Listed in this table are 18 films that contain gallium, together with their band gap and ionisation energy. All values were calculated with PBE using CP2K. Structural relaxation preceded these calculations and was carried out with PBEsol.

| crystal | crystal structure | film | band gap (eV) | ionisation energy (eV) |
|---|---|---|---|---|
| GaBSb2(11-20) | R3m | 8.0 Å | 0.36 | 4.577 |
| GaIn4As4P(010) | Imm2 | 6.3 Å | 0.18 | 4.731 |
| Al2Ga3Sb4P(100) | Imm2 | 4.2 Å | 0.57 | 4.763 |
| Ga5SbAs4(100) | Imm2 | 6.1 Å | 0.18 | 4.763 |
| Ga3Sb2As(100) | I-4m2 | 4.2 Å | 0.77 | 4.798 |
| GaIn4SbAs4(11-20) | R3m | 6.5 Å | 0.32 | 4.823 |
| Ga2InAs2P(100) | Imm2 | 6.1 Å | 0.30 | 4.906 |
| AlGaIn3As5(010) | Cm | 8.4 Å | 1.05 | 4.992 |
| Ga2AsP(010) | Cm | 11.7 Å | 1.27 | 5.175 |
| Al2GaAs2P(100) | Imm2 | 5.9 Å | 0.27 | 5.317 |
| GaP(110) | zinc blende | 11.6 Å | 1.10 | 5.353 |
| AlGa2AsP2(010) | Imm2 | 5.9 Å | 0.27 | 5.400 |
| MgGaInO4(11-20) | R3m | 8.4 Å | 1.83 | 6.053 |
| GaAgO2(11-20) | P3m1 | 7.8 Å | 0.87 | 6.073 |
| ScGaO3(100) | C2/m | 6.3 Å | 3.70 | 6.666 |
| GaInO3(001) | C2/m | 5.9 Å | 0.78 | 6.686 |
| GaCl2(001) | Pnna | 14.2 Å | 3.66 | 6.962 |
| GaPO4(100) | I-4 | 9.9 Å | 3.29 | 8.479 |

The ionisation energy generally increases with the band gap. Where the band gap is larger, the ionisation energy is for the most part higher too. The tendency does not hold for Ga3Sb2As(100) and AlGa2AsP2(010). With a band gap of 0.77 eV, Ga3Sb2As(100) lies above AlGa2AsP2(010) at 0.27 eV, yet the ionisation energy of Ga3Sb2As(100) is lower, with 4.798 eV against 5.400 eV.